**Crystals of space group C2/m that contain sulfur and their calculated band gaps**

These 15 crystals of space group C2/m that contain sulfur are listed with their band gaps, which we calculated with LAK in VASP. We used structures already relaxed with r2SCAN and did not relax them again. The formula alone gives the mean atomic mass. It does not depend on the calculations.

```
crystal,band gap (eV),mean atomic mass (u)
Sn2Pb3Se2S3,0.5,111.3
Cd3TeS2,0.0,88.2
Ti5Se2S2,0.0,51.3
Sn2Pb3S5,0.5,101.9
Mg3Te2S,0.9,60.0
TiSn3Te4S4,0.0,86.9
KTl2Bi3S6,1.5,105.6
PbSbS2Br,1.7,94.6
Cd4PbS5,1.3,81.7
Hg4Te2SeS,0.0,146.1
Cd3SeS2,0.7,80.1
Sn4Te2SeS,0.0,105.1
Mg3ZnS4,2.6,33.3
Ta2S5,0.3,74.6
Ti4FeS8,0.0,38.8
```

There is no clear pattern between band gap and mean atomic mass across these crystals. The mean band gap is 0.0 eV for the 3 crystals that contain titanium and 0.8 eV for all the others.

Whether all of these crystals can be made is not something these calculations show. Some exist only on paper so far.